**Maximum shift of a host atom, outward shift of the neighbours and defect formation energy for a set of point defects in crystals that contain carbon**

This section reports the maximum shift of a host atom, outward shift of the neighbours and defect formation energy of 9 point defects in crystals that contain carbon. The values were computed at the PET-OMAD-S level using UPET.

| crystal | crystal structure | defect | max. shift of a host atom (Å) | mean outward shift of neighbours (Å) | defect formation energy (eV) |
|---|---|---|---|---|---|
| Zr2Hf2C3N | R-3m | N-on-C antisite (next to 3 Hf and 3 Zr), cell of 32 atoms | 0.03 | 0.0 | −2.2 |
| Ti3NbCN3 | R3m | Ti-on-Nb antisite, cell of 32 atoms | 0.04 | 0.0 | −1.1 |
| Si2GeC | P3m1 | Si-on-Ge antisite (site 1 of 3), cell of 36 atoms | 0.03 | 0.0 | −0.2 |
| Hf2CN | R-3m | N vacancy, cell of 31 atoms | 0.03 | 0.0 | 3.9 |
| CrMoCN | P-6m2 | C-on-N antisite, cell of 32 atoms | 0.02 | 0.0 | 1.1 |
| LaYB4C4 | P4/m | La-on-Y antisite, cell of 40 atoms | 0.06 | 0.0 | 0.8 |
| Si5GeSnC | Cm | Ge-on-C antisite, cell of 32 atoms | 0.40 | 0.4 | −1.3 |
| SiC | P6_3mc | Si-on-C antisite (site 1 of 2), +3.6% biaxial strain in the (0001) plane, cell of 32 atoms | 0.26 | 0.2 | 2.7 |
| TaNbC2 | R-3m | Nb-on-Ta antisite, cell of 28 atoms | 0.02 | 0.0 | 0.1 |

No clear trend connects the defect formation energy with the maximum shift of a host atom here.